In the table, calculated values of the band gap and ionisation energy are given for 13 sheets that contain bismuth. The calculations were performed with GPAW at the HSE06@PBE level. The calculations were based on structures relaxed in advance with r2SCAN.

| crystal | band gap (eV) | ionisation energy (eV) |
|---|---|---|
| BiSb3Te3Se3 | 0.925 | 5.39 |
| GeBiSbSe4 | 1.042 | 5.67 |
| GeBiSbS4 | 1.060 | 5.91 |
| Bi2Sb2TeSe5 | 1.074 | 5.86 |
| BiSbSe3 | 1.119 | 5.90 |
| Bi2Sb2Te4SeS | 1.174 | 5.43 |
| GeBiSbTe4 | 1.207 | 5.20 |
| BiSbTe2S | 1.297 | 5.52 |
| BiSbS3 | 1.424 | 6.29 |
| BiBrO | 3.349 | 7.93 |
| BiClO | 3.741 | 8.15 |
| BiBr3 | 3.780 | 7.77 |
| BiOF | 5.176 | 7.94 |

Of all entries, BiOF has the largest band gap and BiSb3Te3Se3 the smallest, with 5.176 eV and 0.925 eV respectively. Where the ionisation energy is higher, the band gap is mostly larger too. A departure from this tendency is seen for GeBiSbSe4 and GeBiSbTe4. Although the ionisation energy of GeBiSbSe4 (5.67 eV) is higher than that of GeBiSbTe4 (5.20 eV), its band gap is smaller, at 1.042 eV against 1.207 eV. A further exception is observed for GeBiSbS4 and BiSbTe2S: the ionisation energy of GeBiSbS4 is higher (5.91 eV against 5.52 eV), but its band gap is smaller than that of BiSbTe2S (1.060 eV against 1.297 eV). For BiBrO and BiOF, the ionisation energy is nearly identical (7.93 eV and 7.94 eV), but the band gap differs markedly (3.349 eV and 5.176 eV).